Data for point defects in crystals that contain antimony: maximum shift of a host atom, defect formation energy and outward shift of the neighbours

In the table below, 10 point defects in crystals that contain antimony are listed together with their maximum shift of a host atom, defect formation energy and outward shift of the neighbours, which were calculated with MACE-MPA-0 using MACE 0.3.16.

| crystal | crystal structure | defect | max. shift of a host atom (Å) | defect formation energy (eV) | mean outward shift of neighbours (Å) |
|---|---|---|---|---|---|
| KBa4Sb3O | I4/mcm | O vacancy, cell of 35 atoms | 0.343 | 5.30 | 0.3 |
| TaGa2SbO8 | Cmmm | O vacancy (next to 2 Ga and 1 Ta), cell of 23 atoms | 0.387 | 4.12 | 0.2 |
| Ga2SbAs | P3m1 | Sb-on-Ga antisite (next to 1 As and 3 Sb), cell of 36 atoms | 0.201 | 1.22 | 0.2 |
| La4Sb3 | I-43d | Sb vacancy, cell of 27 atoms | 0.081 | 0.84 | 0.0 |
| NaSbO2 | C2/c | O vacancy, cell of 31 atoms | 0.328 | 4.13 | 0.0 |
| In4SbAs2P | Pmm2 | In vacancy (next to 2 As and 2 P), cell of 31 atoms | 0.317 | 2.15 | -0.2 |
| Al2SbP | P-4m2 | P vacancy, cell of 31 atoms | 0.460 | 3.15 | -0.4 |
| InAlSb2 | P3m1 | In vacancy (site 1 of 3), cell of 35 atoms | 0.414 | 1.23 | -0.4 |
| GaIn3Sb2As2 | Pm | In vacancy (site 1 of 3), cell of 31 atoms | 0.660 | 1.21 | -0.4 |
| AlInSbN | R3m | N vacancy, cell of 27 atoms | 0.850 | 0.79 | -0.8 |

In this set, the maximum shift of a host atom is largest for the N vacancy in AlInSbN and smallest for the Sb vacancy in La4Sb3, with values of 0.850 Å and 0.081 Å. As a rule, the crystals with the larger maximum shift of a host atom are those with the smaller outward shift of the neighbours. This does not hold for the O vacancy in KBa4Sb3O and the Sb vacancy in La4Sb3. The maximum shift of a host atom of the O vacancy in KBa4Sb3O is larger (0.343 Å against 0.081 Å), but its outward shift of the neighbours is larger (0.3 Å against 0.0 Å). Another deviation is observed for the O vacancy in TaGa2SbO8 relative to the In vacancy in In4SbAs2P. The maximum shift of a host atom of the O vacancy in TaGa2SbO8 is larger (0.387 Å versus 0.317 Å), whereas the outward shift of the neighbours of the O vacancy in TaGa2SbO8, at 0.2 Å, is larger than that of the In vacancy in In4SbAs2P, at -0.2 Å. Averaged over the 4 crystals that contain indium, the maximum shift of a host atom is 0.560 Å, and averaged over the others, 0.300 Å. All defects were treated as neutral. Their energies are given for atoms exchanged with the pure elements.